We calculated the surface energy and mean nearest-neighbour distance of 17 films that contain carbon with SevenNet-l3i5, using SevenNet 0.13.0. The results are listed below.

\begin{tabular}{lrrrr}
\hline
crystal & crystal structure & film & surface energy (J/m²) & mean nearest-neighbour distance (Å) \\
\hline
Ta3CN2(010) & Amm2 & 4.6 Å & 2.53 & 2.024 \\
TaSiC2(11-20) & P3m1 & 8.0 Å & 1.66 & 1.911 \\
In2CO(11-20) & R3m & 3.7 Å & 0.87 & 2.099 \\
Hf2CN(110) & P4/mmm & 6.8 Å & 1.65 & 2.255 \\
Ti2NbCN2(001) & Immm & 9.1 Å & 2.07 & 2.111 \\
Hf2TiC3(010) & Immm & 4.5 Å & 1.74 & 2.183 \\
TaNb2C3(010) & Immm & 9.0 Å & 1.54 & 2.167 \\
Nb2CN(10-10) & P-3m1 & 7.8 Å & 2.13 & 2.173 \\
Hf3TiC4(11-20) & R-3m & 8.0 Å & 3.17 & 2.182 \\
Zr2CO(110) & P4/mmm & 6.9 Å & 1.20 & 2.283 \\
KCaCO3F(11-20) & P-6m2 & 12.9 Å & 0.43 & 1.785 \\
TaNbCN(11-20) & R3m & 9.4 Å & 2.20 & 2.128 \\
LiC6(10-10) & P6/mmm & 3.7 Å & 3.06 & 1.468 \\
TiTaAlC(11-20) & P-3m1 & 6.2 Å & 2.21 & 2.244 \\
Ta2Mo2CN(100) & I-4m2 & 6.5 Å & 1.93 & 2.094 \\
Hf3CN2(001) & Immm & 14.5 Å & 1.90 & 2.230 \\
ZrNbC2(11-20) & R-3m & 4.9 Å & 2.94 & 2.208 \\
\hline
\end{tabular}

The mean nearest-neighbour distance does not follow the surface energy in any clear way here.